The following table gives calculated band gap and maximum atomic spin moment for 13 crystals that contain fluorine. The calculations used PBE and were carried out with VASP. The mean atomic mass is determined by the formula and is therefore independent of the method used.

| crystal | band gap (eV) | max. spin moment of an atom (μB) | mean atomic mass (u) |
|---|---|---|---|
| K2FeAgF6 (Fm-3m) | 0.51 | 4.1 | 35.59 |
| K2OsBrF5 (I4mm) | 0.00 | 1.6 | 49.26 |
| K2NaMoF6 (Fm-3m) | 2.11 | 2.5 | 31.11 |
| Na2CrFeF6 (C2/m) | 0.00 | 3.5 | 26.78 |
| InCuF4 (R-3m) | 0.00 | 0.1 | 42.39 |
| Cs4PtIrF12 (P-3m1) | 0.00 | 0.7 | 63.72 |
| Co4S5F3 (Imm2) | 0.00 | 1.4 | 37.75 |
| Fe3O2F4 (Pmn2_1) | 0.00 | 4.0 | 30.61 |
| Cs4PtRhF12 (P-3m1) | 0.00 | 0.7 | 58.76 |
| KCrF3 (C2/m) | 0.23 | 3.7 | 29.62 |
| K6CrRhF12 (R-3m) | 1.85 | 2.8 | 30.87 |
| RbFeF3 (cubic perovskite) | 0.00 | 3.6 | 39.66 |
| NaMnF3 (cubic perovskite) | 0.22 | 4.6 | 26.98 |

Values of the maximum atomic spin moment lie between 0.1 μB, for InCuF4, and 4.6 μB, for NaMnF3. A larger maximum atomic spin moment goes, for most of the crystals, with a lower mean atomic mass.

K2FeAgF6 and Na2CrFeF6 run against the tendency: with a maximum atomic spin moment of 4.1 μB against 3.5 μB, K2FeAgF6 has the larger maximum atomic spin moment, whereas its mean atomic mass, 35.59 u against 26.78 u, is higher. The mean maximum atomic spin moment is 3.8 μB for the 4 crystals that contain iron and 2.0 μB for the rest of the table.